**Crystals of three elements: density, degree of spin polarisation near the Fermi level and net spin moment per atom**

Here the density, degree of spin polarisation near the Fermi level and net spin moment per atom of 6 crystals of three elements are shown. Each value was calculated in the unnamed plane-wave code, with r2SCAN as the method.

```
crystal   structure  density (g/cm³)  degree of spin polarisation (%)  net moment per atom (μB)
V2Zn5Al        C222             6.49                            94.51                       0.6
MnAlCo2     Heusler             7.31                            29.96                       1.0
CdNiO2         P3m1             6.21                            94.19                       0.5
MnPd2Ge     Heusler             9.55                             3.13                       1.1
FePbO2         Cmcm             7.42                            17.56                       0.7
FeCo3Ni3        R3m             8.98                            70.94                       1.5
```

The highest density in the table is found for MnPd2Ge (9.55 g/cm³), and the lowest density for CdNiO2 (6.21 g/cm³). It can be seen that density and net spin moment per atom mostly rise together: the crystals with a higher density usually have a larger net spin moment per atom. An exception to this tendency is formed by MnPd2Ge and FeCo3Ni3. The density of MnPd2Ge is higher (9.55 g/cm³ against 8.98 g/cm³), yet its net spin moment per atom (1.1 μB) is smaller than that of FeCo3Ni3 (1.5 μB).